For 8 sheets that contain indium the calculated mean nearest-neighbour distance and band gap are given below. The calculations used PBE and were run in VASP.

| crystal | mean nearest-neighbour distance (Å) | band gap (eV) |
|---|---|---|
| AlGa4InSe6 | 2.488 | 1.772 |
| YInS2Cl2 | 2.526 | 2.926 |
| LiInCl4 | 2.538 | 3.476 |
| ScInTeSe2 | 2.779 | 0.335 |
| InSb3Te3Se2S | 2.828 | 0.616 |
| ScInTe3 | 2.830 | 0.487 |
| ScIn2SbTe4Se2 | 2.852 | 0.234 |
| InSb3Te4Se2 | 2.919 | 0.510 |

The largest band gap in the table belongs to LiInCl4 (3.476 eV), the smallest to ScIn2SbTe4Se2 (0.234 eV). There is a tendency for the band gap to go down as the mean nearest-neighbour distance goes up, with some exceptions. LiInCl4 and AlGa4InSe6 go against this tendency. LiInCl4 has the larger mean nearest-neighbour distance (2.538 Å against 2.488 Å), yet its band gap is larger (3.476 eV against 1.772 eV). InSb3Te4Se2 and ScInTeSe2 form another exception: InSb3Te4Se2 has the larger mean nearest-neighbour distance (2.919 Å against 2.779 Å), yet its band gap, 0.510 eV, is larger than the 0.335 eV of ScInTeSe2. For the 5 entries that contain tellurium, the mean band gap is 0.436 eV. The remaining entries give 2.725 eV.